**A table of band gap, mean nearest-neighbour distance and electron affinity for films that contain aluminium**

The band gap, mean nearest-neighbour distance and electron affinity given below for 8 films that contain aluminium come from calculations with PBEsol in VASP 6.6.1.

```
crystal             crystal structure                    film  band gap (eV)  mean nearest-neighbour distance (Å)  electron affinity (eV)
Sc4Al2Ga3N9(10-10)                  –  8 Å, Al at the surface          0.647                                1.960                    4.65
AlIn2N3(010)                     Imm2                  10.2 Å          0.674                                1.966                    4.48
AlGa2P2N(11-20)                  P3m1                   3.6 Å          2.186                                2.069                    3.62
Al2GaP3(11-20)                   P3m1                   3.9 Å          2.030                                2.288                    3.85
Al5As3P2(100)                   I-4m2                   4.0 Å          1.902                                2.346                    3.80
AlGaAsP(010)                   Pmc2_1                  13.6 Å          0.950                                2.376                    4.21
Al4SbAs3(010)                      Cm                  10.3 Å          0.579                                2.470                    4.61
AlSb(10-10)                  wurtzite                   3.8 Å          1.825                                2.630                    3.42
```

The band gap tends to run against the electron affinity, being smaller for most crystals whose electron affinity is larger. Al2GaP3(11-20) and AlSb(10-10) go against this tendency: with an electron affinity of 3.85 eV, Al2GaP3(11-20) exceeds AlSb(10-10) (3.42 eV) in this respect, yet its band gap, 2.030 eV, is larger than that of AlSb(10-10), 1.825 eV.